**Computed longitudinal speed of sound and density for crystals of space group F222**

The longitudinal speed of sound and density shown here for 9 crystals of space group F222 come from PET-OMat-S calculations run in UPET 0.3.1.

```
crystal     longitudinal speed of sound (km/s)  density (g/cm³)
ZnCdBi4                                    2.1             8.27
TiWSi2Ge2                                  6.2             8.14
TiTaSi2Ge2                                 6.0             7.73
VMoSi2Ge2                                  6.8             6.78
ZnCdSb4                                    2.9             5.99
Mg2ZnCd2Ni                                 3.9             5.99
ZnCdAs4                                    3.4             5.40
TiVSi4                                     8.5             4.34
ZnCdP4                                     4.7             3.97
```

At 8.27 g/cm³, the density of ZnCdBi4 is the highest density here. The lowest density is that of ZnCdP4, at 3.97 g/cm³. The density doesn't follow the longitudinal speed of sound in any obvious pattern across this table. Here the density rises steadily as one element moves down its group: ZnCdP4 3.97 g/cm³, ZnCdAs4 5.40 g/cm³, ZnCdSb4 5.99 g/cm³, ZnCdBi4 8.27 g/cm³.